**Table of effective hole mass, band gap and density for crystals of three elements**

With r2SCAN+SOC in the unnamed plane-wave code, we calculate the effective hole mass, band gap and density of 9 crystals of three elements and list them below.

```
crystal          structure  hole mass (mₑ)  band gap (eV)  density (g/cm³)
HfPbO3    cubic perovskite            0.49           2.52             10.2
MgWN2             P6_3/mmc            0.38           1.18             10.1
Hf3TiO8              I-42m            1.68           3.87              9.0
LiBiO2                R-3m            1.18           1.18              7.7
Zr3HfO8             P4/mmm            0.72           3.87              7.3
KBiO2                 R-3m            2.44           0.86              6.7
Si5SnC6               P3m1            0.75           1.24              4.1
Cs2PtCl6             Fm-3m            4.68           2.12              4.0
YB3O6                 Ibam            2.28           5.64              3.7
```

Of all entries, Cs2PtCl6 shows the largest effective hole mass (4.68 mₑ), while MgWN2 shows the smallest effective hole mass (0.38 mₑ). Where the effective hole mass is larger, the density tends to be lower. The tendency fails for Hf3TiO8 against Zr3HfO8: the effective hole mass of Hf3TiO8 is larger (1.68 mₑ versus 0.72 mₑ), and still its density is higher (9.0 g/cm³ versus 7.3 g/cm³).